The table lists the outward shift of the neighbours and defect formation energy of 14 potassium vacancies, calculated with MACE-MPA-0 in MACE.

```
crystal    crystal structure                                                              defect  mean outward shift of neighbours (Å)  defect formation energy (eV)
KMgAs                   Pmmn  K vacancy, −3% biaxial strain in the (100) plane, cell of 23 atoms                                 −0.05                         1.152
K2S             antifluorite                                         K vacancy, cell of 23 atoms                                  0.14                         1.529
KLuS2                   R-3m                                         K vacancy, cell of 27 atoms                                  0.02                         2.331
KBrO3                    R3m                                         K vacancy, cell of 44 atoms                                  0.22                         3.621
KNbO3                    R3m                                         K vacancy, cell of 34 atoms                                  0.03                         3.598
KFe2As2               I4/mmm                                         K vacancy, cell of 24 atoms                                 −0.03                         1.526
K3Ta2NbO9             P4/mmm                           K vacancy (site 2 of 2), cell of 29 atoms                                  0.02                         3.572
KSnAs                 P6_3mc                                         K vacancy, cell of 23 atoms                                  0.00                         1.243
K4ZnP2                  R-3m                          K vacancy (10-fold site), cell of 27 atoms                                 −0.11                         0.892
KHgSb               P6_3/mmc                                         K vacancy, cell of 23 atoms                                  0.00                         1.538
CsKBr2                  R-3m                                         K vacancy, cell of 27 atoms                                  0.33                         2.940
K3Mn2Cl7              I4/mmm                          K vacancy (12-fold site), cell of 23 atoms                                  0.02                         3.301
KNb2CuO6                 R32                                         K vacancy, cell of 39 atoms                                 −0.08                         2.040
KAgGeF6                F-43m                                         K vacancy, cell of 35 atoms                                  0.20                         4.478
```

The K vacancy in CsKBr2 has the largest outward shift of the neighbours in the table, 0.33 Å, and the K vacancy in K4ZnP2 the smallest, −0.11 Å. Sorting by outward shift of the neighbours shows a tendency: a larger outward shift of the neighbours is usually paired with a higher defect formation energy. Compare the K vacancy in KSnAs and the K vacancy in KNb2CuO6. The outward shift of the neighbours is 0.00 Å for the K vacancy in KSnAs and −0.08 Å for the K vacancy in KNb2CuO6, and the defect formation energy is 1.243 eV for the K vacancy in KSnAs and 2.040 eV for the K vacancy in KNb2CuO6. The crystal with the larger outward shift of the neighbours thus has the lower defect formation energy, against the tendency. Defect energies are for neutral defects, with atoms exchanged with the pure elements.